## Crystals of space group Imm2 compared by volume per atom and density

The table below lists the volume per atom and density of 12 crystals of space group Imm2, calculated with r2SCAN in the unnamed code. Unlike the other columns, the mean atomic mass is not calculated but simply read off from the formula.

| crystal | volume per atom (Å³) | density (g/cm³) | mean atomic mass (u) |
|---|---|---|---|
| ZnHg2TeS2 | 26.60 | 6.85 | 109.7 |
| TiNb3N4 | 10.57 | 7.51 | 47.8 |
| AlGa2P3 | 20.37 | 3.52 | 43.2 |
| W4Si3Ge5 | 14.44 | 11.34 | 98.6 |
| MgHg2S3 | 24.82 | 5.82 | 86.9 |
| ZnCdHgS3 | 23.49 | 5.59 | 79.1 |
| BaTi2PbO6 | 12.83 | 6.94 | 53.6 |
| Li3Co4Ni2Ge3 | 10.73 | 7.63 | 49.3 |
| In5As3P2 | 27.36 | 5.22 | 86.1 |
| Al2InSb3 | 31.21 | 4.74 | 89.0 |
| SiGe4 | 22.20 | 4.77 | 63.7 |
| In3Sb2As | 32.89 | 5.58 | 110.5 |

The volume per atom ranges from 10.57 Å³ for TiNb3N4 up to 32.89 Å³ for In3Sb2As. On the whole, crystals with a higher mean atomic mass also tend to have a larger volume per atom, although the trend is not without exceptions. The tendency does not hold for W4Si3Ge5 and ZnCdHgS3. With a higher mean atomic mass (98.6 u against 79.1 u), W4Si3Ge5 still has a smaller volume per atom (14.44 Å³ against 23.49 Å³). The 3 crystals that contain indium have a mean volume per atom of 30.49 Å³, while the remaining ones average 18.45 Å³.